I ran PBEsol calculations in VASP for 16 crystals of space group P2/m, and the table gives the formation energy and volume per atom that came out of them.

| crystal | formation energy (eV/atom) | volume per atom (Å³) |
|---|---|---|
| ZrNb3O8 | -2.816 | 12.0 |
| Pb4TeSeS2 | -0.481 | 28.2 |
| KSc2AgSe4 | -1.299 | 23.2 |
| CoNi2Pt3 | -0.094 | 12.9 |
| TaW2Mo | -0.086 | 16.0 |
| HfSn3O8 | -2.239 | 12.3 |
| ScAg2SbS4 | -0.692 | 19.4 |
| Ti2MnMo | -0.074 | 14.1 |
| CsKPtC2 | -0.026 | 26.2 |
| Ca4Li5Al3 | -0.144 | 23.2 |
| YSc5N6 | -2.024 | 11.7 |
| Hf2TiGeO8 | -3.003 | 11.1 |
| In2Ag9Bi | -0.015 | 18.4 |
| Y2GaInN4 | -0.887 | 12.6 |
| Hf3Ti3CN5 | -1.787 | 10.5 |
| ZrHf2C3 | -0.997 | 12.4 |

Of all the crystals here, Pb4TeSeS2 has the largest volume per atom (28.2 Å³), while Hf3Ti3CN5 has the smallest (10.5 Å³). As a tendency, the formation energy and the volume per atom rise together in this table. Compare CoNi2Pt3 with KSc2AgSe4. Although CoNi2Pt3 has the higher formation energy, -0.094 eV/atom against -1.299 eV/atom, its volume per atom of 12.9 Å³ is smaller than that of KSc2AgSe4, 23.2 Å³. The same kind of exception occurs with In2Ag9Bi and Pb4TeSeS2. Although In2Ag9Bi has a higher formation energy (-0.015 eV/atom, versus -0.481 eV/atom for Pb4TeSeS2), its volume per atom is smaller, namely 18.4 Å³ versus 28.2 Å³. The mean volume per atom is 11.6 Å³ for the 4 crystals that contain hafnium and 18.2 Å³ for all other crystals here.